Density, effective hole mass, volume per atom and minimum direct gap of crystals of space group Amm2 that contain nitrogen

The table below has 7 crystals of space group Amm2 that contain nitrogen in it. The columns are density, effective hole mass, volume per atom and minimum direct gap. None of it is measured. It all comes from PBE runs in VASP 6.6.1.

```
crystal,density (g/cm³),hole mass (mₑ),volume per atom (Å³),minimum direct gap (eV)
SiPN3,3.05,0.7,11.019,1.550
SnPN3,4.52,0.9,14.078,1.360
GePN3,4.01,0.9,12.068,1.072
Sc2Al3InN6,4.91,0.6,10.429,0.913
SnH5CI3N2,3.38,0.1,22.309,0.876
Sc2Ga3InN6,6.24,0.7,11.045,0.806
Ga3InN4,6.15,0.2,12.816,0.647
```

The volume per atom doesn't tell you much about the minimum direct gap here. They aren't related in any clear way. The volume per atom of SiPN3 is 11.019 Å³. For Sc2Ga3InN6 it's 11.045 Å³. Almost the same. But the minimum direct gap is 1.550 eV for one and 0.806 eV for the other. Mean volume per atom: 11.430 Å³ for the 3 crystals that contain indium, 14.869 Å³ for the others. Take SiPN3 11.019 Å³, GePN3 12.068 Å³, SnPN3 14.078 Å³. One element swaps for the next one down the group. The volume per atom rises each time. Calculations like these do not show if all these crystals can be made. Some of them exist only on paper.